The table lists the density of states near the Fermi level, change in volume per atom and distance to the site's neighbours of 11 point defects in crystals that contain titanium, calculated with HSE06 in the unnamed plane-wave code.

| crystal | crystal structure | defect | DOS within 0.4 eV of the Fermi level (states/eV per atom) | change in volume (%) | mean distance to neighbours (Å) |
|---|---|---|---|---|---|
| Ti | hcp | 2.08% Ga | 0.67 | -0.40 | 2.87 |
| Ti10Ga6C | P-31m | 5% Ta | 0.58 | 0.27 | 2.70 |
| Ti4Co7Ge6 | Im-3m | Al-doped, cell of 34 atoms | 0.55 | -0.01 | 2.39 |
| Ti2In5 | P4/mbm | Cd-doped, cell of 28 atoms | 0.51 | 0.06 | 3.05 |
| TiIr3 | Cu3Au type | Nb-doped, cell of 32 atoms | 0.49 | 0.46 | 2.72 |
| TiS | NiAs type | Se-doped, cell of 36 atoms | 0.38 | 0.90 | 2.54 |
| Ti2N | rutile | 25% Hf | 0.35 | 6.93 | 2.21 |
| Ti2Rh | I4/mmm | 2.78% Nb | 0.34 | 0.21 | 2.90 |
| Ti2AlN | P6_3/mmc | Pb-doped, cell of 32 atoms | 0.32 | 3.62 | 2.69 |
| Ti2AlC | P6_3/mmc | 12.5% Sn | 0.27 | 0.76 | 2.98 |
| Ti4AlRu5 | P4/mmm | 5% Hf | 0.18 | 0.74 | 2.85 |

Most crystals with a larger change in volume per atom show a lower density of states near the Fermi level. The tendency does not hold for Ti2N with 25% Hf and Ti4AlRu5 with 5% Hf. Although Ti2N with 25% Hf has a larger change in volume per atom, 6.93 % against 0.74 %, its density of states near the Fermi level of 0.35 states/eV per atom is higher than the 0.18 states/eV per atom of Ti4AlRu5 with 5% Hf. The highest density of states near the Fermi level in the table belongs to Ti with 2.08% Ga, at 0.67 states/eV per atom, and the lowest to Ti4AlRu5 with 5% Hf, at 0.18 states/eV per atom.